In this experiment 8 crystals that contain gallium were calculated with r2SCAN in GPAW 26.7.0, and their effective hole mass and band gap are set out below. Structural relaxation preceded these calculations and was done with LDA. Only the mean atomic mass is not a computed value. It is given by the formula of each crystal.

| crystal | mean atomic mass (u) | hole mass (mₑ) | band gap (eV) |
|---|---|---|---|
| Ga4Sb2AsP (I-4) | 78.5 | 0.14 | 1.2 |
| Ga2AsP (Pmn2_1) | 61.3 | 0.19 | 1.7 |
| AlGa2InS6 (R3) | 47.4 | 0.63 | 1.8 |
| LuAlGa2S6 (R3) | 53.4 | 1.12 | 1.5 |
| AlGaO3 (R3c) | 28.9 | 1.50 | 5.0 |
| ScAlGa2S6 (R3) | 40.4 | 1.01 | 1.4 |
| Ga5InAs3P3 (P3m1) | 65.1 | 0.28 | 0.7 |
| Al4GaP5 (Imm2) | 33.3 | 0.34 | 1.9 |

The effective hole mass and the mean atomic mass broadly run against each other: crystals whose effective hole mass is larger mostly have a lower mean atomic mass. The tendency fails for LuAlGa2S6 relative to Al4GaP5: the effective hole mass is larger for LuAlGa2S6 (1.12 mₑ, as against 0.34 mₑ), whereas the mean atomic mass is higher (53.4 u, as against 33.3 u).

Averaged over the 4 crystals that contain phosphorus, the effective hole mass is 0.24 mₑ, against 1.06 mₑ for the others. The largest effective hole mass belongs to AlGaO3 (1.50 mₑ) and the smallest to Ga4Sb2AsP (0.14 mₑ).

Calculations of this kind do not show whether all of these crystals can be made, and some of them exist only on paper.